The values of Fermi velocities shown here for 13 crystals of space group I4/mmm were obtained from calculations with LAK, run in VASP 6.6.1. The crystal structures used here had been relaxed beforehand with PBEsol. The mean atomic mass depends only on the formula of a crystal and is therefore not part of the calculated results.

```
crystal,mean atomic mass (u),mean Fermi velocity (×10⁵ m/s)
TiAu2,147,3.31
TaPd3,125,5.86
Zn2Au,109,12.50
Cu2Ir,106,4.06
GaIn2,100,12.31
NiAg2,91,5.34
NiRu2,87,3.94
NaSn2,87,8.93
MoAs2,82,5.64
Ti2In,70,2.81
FeNi3,58,3.10
SiGe2,58,13.19
TiAl3,32,5.23
```

The Fermi velocity and the mean atomic mass vary largely independently of one another across the table. The mean Fermi velocity is 3.78 ×10⁵ m/s for the 3 crystals that contain titanium and 7.49 ×10⁵ m/s for all other entries. In Fermi velocity, the table spans from Ti2In, at 2.81 ×10⁵ m/s, up to SiGe2, at 13.19 ×10⁵ m/s.